The table lists the electron affinity and band gap of 14 films with (11-20) faces. All values were calculated with rev-vdW-DF2 in CP2K. The geometry of each crystal was relaxed beforehand, using PBE.

| crystal | crystal structure | film | electron affinity (eV) | band gap (eV) |
|---|---|---|---|---|
| ZnHgS2(11-20) | P3m1 | 8.0 Å | 4.665 | 1.42 |
| InBP2(11-20) | R3m | 3.7 Å | 4.347 | 1.22 |
| In5As3P2(11-20) | R3m | 8.6 Å | 4.287 | 0.88 |
| Al2GaSbAs2(11-20) | P3m1 | 8.4 Å | 4.192 | 0.96 |
| AlInAsP(11-20) | P3m1 | 10.3 Å | 4.158 | 1.11 |
| InAuTeSe(11-20) | R3m | 4.5 Å | 3.912 | 1.78 |
| Zn3Cd2S5(11-20) | R3m | 4.0 Å | 3.907 | 2.38 |
| Ge5Sn(11-20) | P3m1 | 6.3 Å, H-capped | 3.886 | 0.93 |
| Ga4InAs2P3(11-20) | R3m | 4.0 Å | 3.726 | 1.72 |
| SiGe(11-20) | P3m1 | 7.9 Å, H-capped | 3.437 | 1.35 |
| SiGe2Sn(11-20) | P3m1 | 6.2 Å, H-capped | 3.427 | 1.76 |
| CaGa2As2(11-20) | R-3m | 4.0 Å | 3.257 | 0.98 |
| HfTiSi2C4(11-20) | P3m1 | 8.1 Å | 3.154 | 0.93 |
| AlBN2(11-20) | R3m | 5.7 Å | 3.034 | 2.36 |

The band gap ranges from 0.88 eV for In5As3P2(11-20) to 2.38 eV for Zn3Cd2S5(11-20). Knowing the electron affinity of a crystal here says little about its band gap. InAuTeSe(11-20) and Ge5Sn(11-20) are close in electron affinity (3.912 eV, 3.886 eV). They differ clearly in band gap (1.78 eV, 0.93 eV).